## Crystals of two elements: calculated band gap, electronic permittivity and effective electron mass

The table below gives band gap, electronic permittivity and effective electron mass for 7 crystals of two elements. All values were obtained from LDA calculations carried out in Quantum ESPRESSO. All structures used here were relaxed beforehand with PBE+D3(BJ).

| crystal | structure | band gap (eV) | electronic relative permittivity | electron mass (mₑ) |
|---|---|---|---|---|
| ZnCl2 | R-3m | 3.89 | 3.69 | 0.34 |
| CdCl2 | R-3m | 3.10 | 3.63 | 0.35 |
| AuBr | P4_2/ncm | 1.35 | 6.67 | 0.69 |
| AuI | P4_2/ncm | 1.20 | 8.02 | 0.48 |
| WS2 | P6_3/mmc | 0.81 | 11.87 | 0.48 |
| MoS2 | P6_3/mmc | 0.69 | 12.95 | 0.56 |
| MoSe2 | P6_3/mmc | 0.68 | 14.49 | 0.51 |

A higher electronic permittivity is mostly accompanied by a smaller band gap in this set, though not in every case. Compared with CdCl2, ZnCl2 has a higher electronic permittivity (3.69 versus 3.63) but a band gap that is larger (3.89 eV versus 3.10 eV), contrary to the general tendency. Of all entries, MoSe2 shows the highest electronic permittivity and CdCl2 the lowest, at 14.49 and 3.63 respectively.